## Crystals that contain cobalt: band gap on the k-point mesh and net spin moment per atom

We run r2SCAN calculations in VASP on 10 crystals that contain cobalt and collect their band gap on the k-point mesh and net spin moment per atom in the table below. Before these calculations, we relax the crystal structures with a different method, PBE+U. Gaps under 0.1 eV are given as zero. The formula alone fixes the mean atomic mass, so that column needs no calculation.

```
crystal      structure  gap on the k-point mesh (eV)  mean atomic mass (u)  net moment per atom (μB)
NaMn3Co4O12       Im-3                           0.0                    31                      0.90
Ta2Co4O9         P-3c1                           1.0                    49                      0.80
CdCoCuF6         P-31c                           0.0                    39                      0.45
TlFeCoO4          Pnma                           0.0                    55                      0.28
Li2MnCoF7         C2/m                           0.3                    24                      0.27
CoBiO3            Pnma                           0.6                    63                      0.00
Lu2CoO4           Pnma                           1.3                    68                      0.00
ScNbCo2O6           R3                           1.4                    35                      0.00
Sr4Sc2Co2O9       Fmmm                           1.6                    41                      0.00
NaTi3CoO8           Cm                           1.1                    27                      0.00
```

Band gap on the k-point mesh and net spin moment per atom tend to pull in opposite directions here: a larger band gap on the k-point mesh usually comes with a smaller net spin moment per atom. Ta2Co4O9 breaks this: its band gap on the k-point mesh is 1.0 eV against 0.0 eV for TlFeCoO4, so it has the larger band gap on the k-point mesh, yet its net spin moment per atom of 0.80 μB is larger than the 0.28 μB of TlFeCoO4.